Table of Poisson's ratio, volume per atom and transverse speed of sound, crystals of space group I4_1md

Calculation setup: SevenNet-l3i5, code SevenNet. The table gives Poisson's ratio, volume per atom and transverse speed of sound for 9 crystals of space group I4_1md.

```
crystal,Poisson's ratio,volume per atom (Å³),transverse speed of sound (km/s)
TaAs,0.330,17.67,2.455
TiMoN,0.324,12.24,3.539
InIrO4,0.370,12.21,2.540
LaIrGe,0.414,23.16,1.404
AlIrO4,0.310,10.11,3.681
NbP,0.278,16.12,3.970
HfTiO4,0.304,11.70,3.721
TiVO4,0.321,10.51,4.606
GaIrO4,0.330,10.73,3.111
```

In most cases, the crystal with the higher Poisson's ratio has the lower transverse speed of sound. TiVO4 goes against this: its Poisson's ratio is higher than that of HfTiO4 (0.321 against 0.304), yet its transverse speed of sound is higher (4.606 km/s against 3.721 km/s). The 4 crystals that contain iridium have a mean Poisson's ratio of 0.356, the rest a mean of 0.311. Poisson's ratio ranges from 0.278 for NbP to 0.414 for LaIrGe.